### Table of density of states near the Fermi level and density for crystals of space group P4/nmm

The table lists the density of states near the Fermi level and density of 14 crystals of space group P4/nmm, calculated with r2SCAN+SOC in the unnamed code.

```
crystal	DOS within 0.2 eV of the Fermi level (states/eV per atom)	density (g/cm³)
LaAgBiSb	0.191	8.63
TaSiAs	0.224	9.77
ThCu2Ge2	0.259	9.54
Cu2Sb	0.270	8.53
ThCu2Pb2	0.291	11.64
ThSb2	0.360	8.82
TiAg	0.399	7.55
ThP2	0.400	7.37
ThSbSe	0.429	8.89
WSiAs	0.486	10.30
HfAg	0.523	12.34
MoSiAs	0.537	7.17
ZrAg	0.539	8.27
TaWGe	0.625	14.80
```

At the two ends of the range in density stand TaWGe, with 14.80 g/cm³, and MoSiAs, with 7.17 g/cm³. Within this set, the density of states near the Fermi level does not follow the density in any recognizable way.